Films with (110) faces: ionisation energy, electron affinity and minimum direct gap

The table below lists the ionisation energy, electron affinity and minimum direct gap of 13 films with (110) faces, calculated with PBE in GPAW. Structural relaxation had been done earlier, with PBEsol.

```
crystal        crystal structure                     film  ionisation energy (eV)  electron affinity (eV)  minimum direct gap (eV)
TiS2(110)                  I-42d                    7.6 Å                   6.601                   5.459                      1.1
TiO2(110)               P4_2/mnm                   13.0 Å                   7.384                   5.256                      2.1
Li3Sb(110)                 Fm-3m                    9.2 Å                   3.736                   2.854                      0.9
KBiS2(110)                P4/mmm                   11.8 Å                   4.265                   4.115                      0.1
PbTe(110)              rock salt                    4.6 Å                   4.491                   3.338                      1.3
GaP(110)             zinc blende                    9.6 Å                   5.287                   4.287                      1.7
AgCl(110)              rock salt                    9.6 Å                   5.386                   4.510                      1.0
Sn(110)                  diamond         11.6 Å, H-capped                   4.478                   4.131                      0.3
Ga5As2P3(110)                  –  10 Å, As at the surface                   4.945                   4.089                      1.6
SiO2(110)                 rutile                   11.9 Å                   7.841                   3.969                      3.9
CaSO4(110)                 F-43m                    6.0 Å                   7.408                   2.269                      5.1
HfSnS4(110)                 Imma                   10.2 Å                   6.200                   5.029                      1.2
GaCuSe2(110)               I-42d                   13.8 Å                   5.043                   4.155                      0.9
```

Among these crystals, CaSO4(110) has the largest minimum direct gap, at 5.1 eV, and KBiS2(110) the smallest, at 0.1 eV. As a rule, though with some exceptions, the crystals with the larger minimum direct gaps also have the higher ionisation energies. Not every pair follows the pattern. For PbTe(110) and AgCl(110), the minimum direct gaps are 1.3 eV and 1.0 eV, so PbTe(110) has the larger minimum direct gap, yet the ionisation energies are 4.491 eV and 5.386 eV, and the ionisation energy of PbTe(110) is the lower one. Among the 3 crystals that contain oxygen, the minimum direct gap averages 3.7 eV, while the others average 1.0 eV.